## Computed defect formation energy and maximum gap near the Fermi level for point defects in crystals that contain magnesium

Let me start with what is in the table: 7 point defects in crystals that contain magnesium and their defect formation energy and maximum gap near the Fermi level, each value from a VASP 6.6.1 calculation with PBEsol.

| crystal | crystal structure | defect | defect formation energy (eV) | max. gap near the Fermi level (eV) |
|---|---|---|---|---|
| MgAlGaO4 | R3m | O vacancy (next to 1 Ga and 3 Mg), cell of 27 atoms | 5.6 | 2.7 |
| MgSiN2 | P3m1 | Si-on-Mg antisite, cell of 36 atoms | 1.5 | 1.6 |
| MgSnO2 | P2_1/m | Sn vacancy, cell of 31 atoms | 3.6 | 1.5 |
| Mg3P2 | P-3m1 | Mg vacancy (4-fold site), cell of 29 atoms | 3.1 | 1.3 |
| MgSiAs2 | I-42d | Si-on-As antisite, cell of 32 atoms | 1.7 | 0.7 |
| MgZn3CdSe5 | Imm2 | Cd-on-Zn antisite (site 2 of 3), cell of 30 atoms | 0.2 | 1.2 |
| MgZn3O4 | Amm2 | O vacancy (next to 2 Mg and 2 Zn), cell of 31 atoms | 4.8 | 1.7 |

Of all the crystals here, the O vacancy in MgAlGaO4 gives the highest defect formation energy, 5.6 eV, and the Cd-on-Zn antisite in MgZn3CdSe5 the lowest defect formation energy, 0.2 eV. On the whole, maximum gap near the Fermi level and defect formation energy go up together, in the sense that crystals whose maximum gap near the Fermi level is larger mostly have a higher defect formation energy. One exception is the Si-on-Mg antisite in MgSiN2 against the Mg vacancy in Mg3P2: the Si-on-Mg antisite in MgSiN2 has the larger maximum gap near the Fermi level (1.6 eV against 1.3 eV), yet its defect formation energy is lower, 1.5 eV against 3.1 eV.

So all defects here are neutral, with energies for atoms exchanged with the pure elements.